### Crystals of space group P6_3/mmc and their volume per atom and elastic constant C12

This page gathers volume per atom and elastic constant C12 for 12 crystals of space group P6_3/mmc. None of these numbers are measured. They come from r2SCAN calculations run in the unnamed plane-wave code.

| crystal | volume per atom (Å³) | C12 (GPa) |
|---|---|---|
| Rb3Mo2Cl9 | 27.76 | 10.03 |
| LiNbCl3 | 28.15 | 35.59 |
| CuScO2 | 12.71 | 72.53 |
| Na2Te | 27.75 | 31.99 |
| Ti3SiC2 | 12.01 | 89.51 |
| Rb3Cr2Cl9 | 27.14 | 10.00 |
| LiNbBr3 | 32.96 | 30.80 |
| Nb3AlC2 | 13.45 | 107.01 |
| Sc2Ge | 19.53 | 99.29 |
| GaCuO2 | 10.89 | 92.52 |
| CdWN2 | 11.32 | 177.44 |
| Rb3W2Cl9 | 27.54 | 10.04 |

- CdWN2 comes out on top in elastic constant C12, at 177.44 GPa, while Rb3Cr2Cl9 sits at the bottom with 10.00 GPa.
- Crystals with a higher elastic constant C12 tend to have a smaller volume per atom, though not in every case.
- The tendency does not hold for LiNbCl3 and Rb3Cr2Cl9. The elastic constant C12 of LiNbCl3 is 35.59 GPa and that of Rb3Cr2Cl9 is 10.00 GPa, but the volume per atom of LiNbCl3 (28.15 Å³) is larger than that of Rb3Cr2Cl9 (27.14 Å³).
- Here is a clean group trend in elastic constant C12, increasing at every step: Rb3Cr2Cl9 10.00 GPa, Rb3Mo2Cl9 10.03 GPa, Rb3W2Cl9 10.04 GPa.
- Averaged over the 3 crystals that contain rubidium, the elastic constant C12 is 10.02 GPa, compared with 81.85 GPa for the rest.